## Calculated band gap, electron affinity and ionisation energy of films that contain phosphorus

What follows is a table of 12 films that contain phosphorus. The band gap, electron affinity and ionisation energy given for each were calculated in CP2K with LDA. The crystal structures had been relaxed beforehand with another method, PBE.

```
crystal               crystal structure                    film  band gap (eV)  electron affinity (eV)  ionisation energy (eV)
AlIn2AsP2(11-20)                   P3m1                   6.2 Å            0.6                    4.82                   5.451
Al3In3Sb2AsP3(10-10)               P31m                   6.3 Å            0.5                    4.76                   5.292
Ga6Sb3AsP2(10-10)                  P31m                  12.5 Å            0.5                    4.30                   4.797
Al2SbP(11-20)                       R3m                   4.1 Å            1.8                    3.86                   5.705
Si15P2N18(0001)                       –   7 Å, P at the surface            1.4                    4.75                   6.111
Al2AsP(11-20)                      P3m1                  11.9 Å            1.6                    4.02                   5.591
In5AsP4(100)                      I-4m2                   4.2 Å            1.6                    3.84                   5.459
K4ZnP2(11-20)                      R-3m                  14.1 Å            0.4                    2.62                   2.982
Ga5As2P3(11-20)                     R3m                   7.9 Å            1.1                    4.18                   5.297
Al5AsP4(11-20)                      R3m                   7.8 Å            1.3                    4.49                   5.773
AlP(11-20)                     wurtzite                  15.5 Å            1.8                    4.00                   5.831
In2AsP(110)                           –  8 Å, As at the surface            1.0                    4.07                   5.032
```

A larger band gap mostly goes together with a higher ionisation energy in this table, although some crystals depart from this. Exceptions exist, and Al2SbP(11-20) and Si15P2N18(0001) provide one. Although Al2SbP(11-20) has the larger band gap of the two, 1.8 eV against 1.4 eV, its ionisation energy of 5.705 eV is lower than that of Si15P2N18(0001), 6.111 eV. The highest ionisation energy in the table belongs to Si15P2N18(0001) (6.111 eV), the lowest to K4ZnP2(11-20) (2.982 eV).